The values in the table are computed ones: the minimum direct gap and mean nearest-neighbour distance of 11 crystals of three elements, from r2SCAN+D3(BJ)-ATM runs in the unnamed plane-wave code.

| crystal | minimum direct gap (eV) | mean nearest-neighbour distance (Å) |
|---|---|---|
| LiAlO2 (P4_12_12) | 5.6 | 1.80 |
| NaAlO2 (P4_12_12) | 4.5 | 1.88 |
| ScAlO3 (R-3c) | 4.5 | 1.91 |
| KAlO2 (P4_12_12) | 4.7 | 1.99 |
| SrTiO3 (cubic perovskite) | 2.6 | 2.11 |
| SrSnO3 (Pnma) | 2.7 | 2.15 |
| AlBAs2 (P3m1) | 0.3 | 2.21 |
| AlAgS2 (P6_3/mmc) | 2.2 | 2.36 |
| GaAlAs2 (P3m1) | 1.3 | 2.44 |
| AlAgSe2 (P6_3/mmc) | 1.5 | 2.48 |
| AlInAs2 (P3m1) | 0.9 | 2.51 |

The minimum direct gap and the mean nearest-neighbour distance broadly run against each other here. Where the minimum direct gap is larger, the mean nearest-neighbour distance is mostly smaller. Compare AlAgSe2 with AlBAs2. Although AlAgSe2 has a larger minimum direct gap (1.5 eV versus 0.3 eV), its mean nearest-neighbour distance is larger (2.48 Å versus 2.21 Å). Moving one element down its group gives the series LiAlO2 1.80 Å, NaAlO2 1.88 Å, KAlO2 1.99 Å, and the mean nearest-neighbour distance increases at every step. The largest mean nearest-neighbour distance belongs to AlInAs2 (2.51 Å), the smallest mean nearest-neighbour distance to LiAlO2 (1.80 Å).